# The maximum atomic spin moment and mean nearest-neighbour distance of crystals of four elements

The table lists the maximum atomic spin moment and mean nearest-neighbour distance of 11 crystals of four elements, all calculated with PBEsol in VASP.

```
crystal	structure	max. spin moment of an atom (μB)	mean nearest-neighbour distance (Å)
Nb2CrWN4	Fmm2	1.342	2.13
Sr2CoTeO6	I4/m	2.504	2.09
Ca2FeCuO4	P4/mmm	2.568	2.04
HfCoIrSi2	Cmme	0.197	2.38
FeOsBi2I2	P2/m	0.554	2.60
Li2Cr2CS	P4mm	0.238	2.16
TiMn2SnO6	R3	4.331	1.99
ZrRuPb2O6	I4/m	1.353	2.12
Ti2VWSe8	Cmm2	0.669	2.45
LaCoCuGe2	I-4m2	0.815	2.55
MnSnSbN	P3m1	3.011	2.14
```

Crystals with a larger mean nearest-neighbour distance mostly have a smaller maximum atomic spin moment. LaCoCuGe2 and Li2Cr2CS go against the tendency. With 2.55 Å against 2.16 Å, the mean nearest-neighbour distance of LaCoCuGe2 is larger, while its maximum atomic spin moment, 0.815 μB, is larger than that of Li2Cr2CS, 0.238 μB.

Another exception: FeOsBi2I2 has a larger mean nearest-neighbour distance than HfCoIrSi2 (2.60 Å against 2.38 Å), yet its maximum atomic spin moment is larger, 0.554 μB compared with 0.197 μB. Nearly the same mean nearest-neighbour distance does not mean the same maximum atomic spin moment, as Li2Cr2CS (2.16 Å, 0.238 μB) and MnSnSbN (2.14 Å, 3.011 μB) show.